This table collects work function and density of states near the Fermi level for 7 films with (001) faces, all obtained from RPBE calculations in PySCF 2.15.1. The geometries used here come from an earlier relaxation with PBEsol.

```json
[
  {"crystal": "InP(001)", "crystal structure": "rock salt", "film": "10.9 Å", "work function (eV)": 4.58, "DOS within 0.2 eV of the Fermi level (states/eV per atom)": 0.46},
  {"crystal": "Ag2W11(001)", "crystal structure": "–", "film": "8 Å, Ag at the surface", "work function (eV)": 4.18, "DOS within 0.2 eV of the Fermi level (states/eV per atom)": 0.89},
  {"crystal": "W(001)", "crystal structure": "–", "film": "8 Å, W at the surface", "work function (eV)": 4.18, "DOS within 0.2 eV of the Fermi level (states/eV per atom)": 0.80},
  {"crystal": "Cd2Sn(001)", "crystal structure": "–", "film": "7 Å, Cd at the surface", "work function (eV)": 3.87, "DOS within 0.2 eV of the Fermi level (states/eV per atom)": 0.52},
  {"crystal": "In2Sn(001)", "crystal structure": "–", "film": "7 Å, In at the surface", "work function (eV)": 3.86, "DOS within 0.2 eV of the Fermi level (states/eV per atom)": 0.47},
  {"crystal": "Mo(001)", "crystal structure": "bcc", "film": "7.8 Å", "work function (eV)": 3.79, "DOS within 0.2 eV of the Fermi level (states/eV per atom)": 1.38},
  {"crystal": "La(001)", "crystal structure": "fcc", "film": "10.3 Å", "work function (eV)": 2.59, "DOS within 0.2 eV of the Fermi level (states/eV per atom)": 1.70}
]
```

As a rule, the work function is smaller for the crystals whose density of states near the Fermi level is higher. Ag2W11(001) departs from the tendency relative to In2Sn(001): a higher density of states near the Fermi level (0.89 states/eV per atom against 0.47 states/eV per atom) with a larger work function (4.18 eV against 3.86 eV). Of all entries, La(001) has the highest density of states near the Fermi level (1.70 states/eV per atom). The lowest belongs to InP(001) (0.46 states/eV per atom).